**Calculated values: substitution energy, gap between filled and empty levels and distance to the site's neighbours of indium-doped crystals that contain fluorine**

All values in the table were calculated with PBEsol in GPAW and give the substitution energy, gap between filled and empty levels and distance to the site's neighbours of 6 indium-doped crystals that contain fluorine.

| crystal | crystal structure | defect | substitution energy (eV) | gap between filled and empty levels (eV) | mean distance to neighbours (Å) |
|---|---|---|---|---|---|
| SnF2 | P4_12_12 | In-doped, cell of 24 atoms | 1.103 | 0.37 | 2.19 |
| YF3 | ReO3 type | In-doped, cell of 32 atoms | 6.496 | 6.04 | 2.10 |
| PbF2 | Pnma | In-doped, cell of 24 atoms | 1.238 | 0.34 | 2.42 |
| KGaF4 | I-4m2 | In-doped, cell of 30 atoms | 0.717 | 4.57 | 2.00 |
| Cd2HgF6 | P-3m1 | In-doped, cell of 36 atoms | -1.002 | 0.00 | 2.22 |
| CdSnF6 | R-3 | In-doped, cell of 32 atoms | 0.193 | 0.00 | 2.14 |

As a tendency, a higher substitution energy is found together with a larger gap between filled and empty levels. One exception is In-doped KGaF4, whose gap between filled and empty levels (4.57 eV) is larger than that of In-doped PbF2 (0.34 eV) while its substitution energy (0.717 eV) is lower than that of In-doped PbF2 (1.238 eV).

Only neutral defects are treated, and atoms are exchanged with the pure elements.